For 11 films with (11-20) faces, the work function and maximum atomic spin moment were calculated with LDA using SIESTA and are given below. Before these calculations, all structures had been relaxed with PBEsol.

| crystal | crystal structure | film | work function (eV) | max. spin moment of an atom (μB) |
|---|---|---|---|---|
| CaMn2Sb2(11-20) | P-3m1 | 8.3 Å | 3.90 | 3.6 |
| CrFeTe2(11-20) | P-3m1 | 6.0 Å | 4.44 | 3.4 |
| CrAgS2(11-20) | R3m | 3.5 Å | 4.96 | 2.9 |
| NaCrS2(11-20) | P-3m1 | 7.0 Å | 4.08 | 2.9 |
| ZnCoSO(11-20) | P3m1 | 6.9 Å | 5.13 | 2.4 |
| CoPt(11-20) | R-3m | 5.3 Å | 5.07 | 2.0 |
| CoRh(11-20) | WC type | 9.2 Å | 4.54 | 1.9 |
| CoAg(11-20) | WC type | 6.7 Å | 4.41 | 1.8 |
| CoPtO2(11-20) | R-3m | 4.2 Å | 4.87 | 1.5 |
| Al3Co(11-20) | R-3m | 7.0 Å | 4.09 | 1.0 |
| AlCo(11-20) | WC type | 6.8 Å | 4.20 | 0.9 |

In this set, AlCo(11-20) has the smallest maximum atomic spin moment, 0.9 μB, and CaMn2Sb2(11-20) the largest, 3.6 μB. A plot of the work function against the maximum atomic spin moment would show no clear trend for this set.